### A survey of volume per atom and net spin moment per atom outside the frozen 4f shells in crystals that contain iron

Using VASP with PBE, the volume per atom and net spin moment per atom outside the frozen 4f shells were calculated for 18 crystals that contain iron, and the results are gathered in the table. The mean atomic mass is included for reference. It follows from the formula and is not an outcome of the calculations.

| crystal | structure | mean atomic mass (u) | volume per atom (Å³) | net moment per atom, without frozen 4f (μB) |
|---|---|---|---|---|
| BaPr2FeTe5 | I4/mcm | 123.7 | 32.52 | 0.444 |
| Tb12FeCoBi4 | Pm | 158.8 | 28.22 | 0.010 |
| Dy18MnFe2Bi6 | Amm2 | 160.9 | 28.19 | 0.035 |
| RbSmFeS3 | Cmcm | 64.6 | 26.99 | 0.000 |
| Nd3GaFeSe7 | P6_3 | 92.6 | 25.10 | 0.000 |
| Sm2InFe2 | P4/mbm | 105.4 | 21.81 | 0.651 |
| Er2Fe2Sn | P4/mbm | 113.0 | 20.21 | 0.687 |
| Tb3ZnFe3 | Cmcm | 101.4 | 19.41 | 0.484 |
| Sm2TmFe2Si3 | Cmcm | 83.2 | 18.90 | 0.000 |
| Tm2FeSi2 | C2/m | 90.0 | 18.22 | 0.000 |
| PrFe4Sb2 | P4_2/mnm | 86.8 | 18.16 | 1.294 |
| Sm2Fe3Ge5 | Ibam | 83.1 | 16.97 | 0.270 |
| SmAl3Fe2 | Pbcm | 57.2 | 16.81 | 0.259 |
| Dy2MnFe4Ge8 | P-3m1 | 79.0 | 15.82 | 0.151 |
| ErFe4Ge2 | Pnnm | 76.6 | 14.67 | 1.167 |
| Nd4Fe3B6 | R-3m | 62.3 | 14.66 | 0.193 |
| NdFe2Ni6Ge3 | C2/c | 68.8 | 13.43 | 0.446 |
| ErV2Fe10 | Immm | 63.7 | 12.79 | 1.275 |

Among these crystals, BaPr2FeTe5 has the largest volume per atom at 32.52 Å³, while ErV2Fe10 has the smallest at 12.79 Å³. Broadly, crystals with a larger volume per atom also tend to have a higher mean atomic mass.

RbSmFeS3 does not fit this tendency: its volume per atom is larger than that of Tm2FeSi2 (26.99 Å³ against 18.22 Å³), yet its mean atomic mass is lower (64.6 u against 90.0 u). Splitting the table helps here: the 4 crystals that contain germanium average 15.22 Å³ in volume per atom, the remaining ones 21.57 Å³.